# Results: defect formation energy and maximum shift of a host atom for point defects in crystals that contain hydrogen

I used SevenNet with SevenNet-0 to calculate the defect formation energy and maximum shift of a host atom of the 7 point defects in crystals that contain hydrogen in this table.

| crystal | crystal structure | defect | defect formation energy (eV) | max. shift of a host atom (Å) |
|---|---|---|---|---|
| Sr2MgH6 | P-3m1 | Li interstitial, cell of 28 atoms | -0.643 | 0.5 |
| InBiH6 | P4/mmm | H vacancy (next to 2 In), cell of 31 atoms | -0.240 | 0.5 |
| NbH2 | fluorite | Nb vacancy, cell of 23 atoms | 1.328 | 0.0 |
| Si3H | – | Si vacancy (site 2 of 3), sheet, cell of 31 atoms | 2.186 | 1.6 |
| PbHCl | P6_3/mmc | Cl vacancy, cell of 23 atoms | 2.448 | 0.1 |
| CsP2H5O8 | P-1 | O vacancy (site 8 of 8), cell of 31 atoms | 3.382 | 0.9 |
| H4NF | P6_3mc | F vacancy, cell of 35 atoms | 4.358 | 0.3 |

In this set, knowing the defect formation energy of a crystal tells me little about its maximum shift of a host atom. Of all entries, the F vacancy in H4NF comes out with the highest defect formation energy (4.358 eV). The lowest defect formation energy is that of the Li interstitial in Sr2MgH6, at -0.643 eV. All defects here are neutral. Energies refer to atoms exchanged with the pure elements.